## Formation energy and mean nearest-neighbour distance of crystals of space group P-6m2

The following table gives the formation energy and mean nearest-neighbour distance for 16 crystals of space group P-6m2. The values are results of PBEsol calculations run in GPAW. The column for mean atomic mass requires no calculation, since it is determined by the chemical formula.

| crystal | mean atomic mass (u) | formation energy (eV/atom) | mean nearest-neighbour distance (Å) |
|---|---|---|---|
| In4Ag | 113.4 | 0.02 | 3.0819 |
| Ti4AlCdC2 | 44.4 | -0.68 | 2.3054 |
| AgSn4 | 116.5 | 0.02 | 3.1318 |
| NbWMoC3 | 68.1 | -0.23 | 2.1879 |
| Cu3AsP | 59.3 | 0.22 | 2.2544 |
| Cu3Te2Se | 87.5 | 0.01 | 2.4639 |
| LaScO3 | 46.4 | -3.25 | 2.2083 |
| IrRu5 | 116.3 | -0.02 | 2.6264 |
| ScAlSi | 33.3 | -0.49 | 2.5684 |
| LiScSe2 | 52.5 | -1.41 | 2.6218 |
| MgGeN2 | 31.2 | -0.23 | 2.0236 |
| SiGeO4 | 27.5 | -2.11 | 1.6474 |
| Mg4AgAs3 | 53.7 | -0.21 | 2.7087 |
| In2Bi | 146.2 | 0.02 | 3.1781 |
| MgSnN2 | 42.8 | -0.30 | 2.1340 |
| La2Ru6SiGe3 | 94.2 | -0.48 | 2.5838 |

Of all crystals listed, In2Bi shows the largest mean nearest-neighbour distance (3.1781 Å). At the other end of the range stands SiGeO4, with 1.6474 Å. Crystals with a higher mean atomic mass tend to have a larger mean nearest-neighbour distance as well, although the relation is not strict. A counterexample is provided by NbWMoC3 and ScAlSi. The former has the higher mean atomic mass, 68.1 u as opposed to 33.3 u, but the smaller mean nearest-neighbour distance, 2.1879 Å as opposed to 2.5684 Å.